Calculations with PBEsol in SIESTA give the density of states near the Fermi level and lattice parameter c shown here. The set holds 16 crystals of space group Pm.

| crystal | DOS within 0.2 eV of the Fermi level (states/eV per atom) | c (Å) |
|---|---|---|
| FeCoNi2B4 | 0.409 | 5.2847 |
| NiCu3Ag2Sn2 | 0.356 | 5.5156 |
| LiAg5Ge2 | 0.269 | 5.7337 |
| CoPt3Si3Ge | 0.286 | 5.9577 |
| CoNiPt2Ge4 | 0.365 | 6.0093 |
| Co2NiPdGe4 | 0.446 | 6.0141 |
| LiAg5Pb2 | 0.273 | 6.0277 |
| Pd3PtSi2Ge2 | 0.242 | 6.1510 |
| ZrNi2PtSi4 | 0.373 | 6.3110 |
| HfTiV2Si4 | 0.650 | 6.3758 |
| Ta3NbP4 | 0.332 | 6.4295 |
| ZrTi2TaSi4 | 0.450 | 6.5983 |
| HfNi2PtSi4 | 0.408 | 6.7361 |
| PdPtTe2Se2 | 0.432 | 6.7611 |
| ZrNiSiGe | 0.544 | 6.8138 |
| Na2H2IN | 0.114 | 6.9512 |

Knowing the density of states near the Fermi level of a crystal here does not help predict its lattice parameter c. Not all of these crystals may be possible to make. The calculations do not settle this, and some exist only on paper.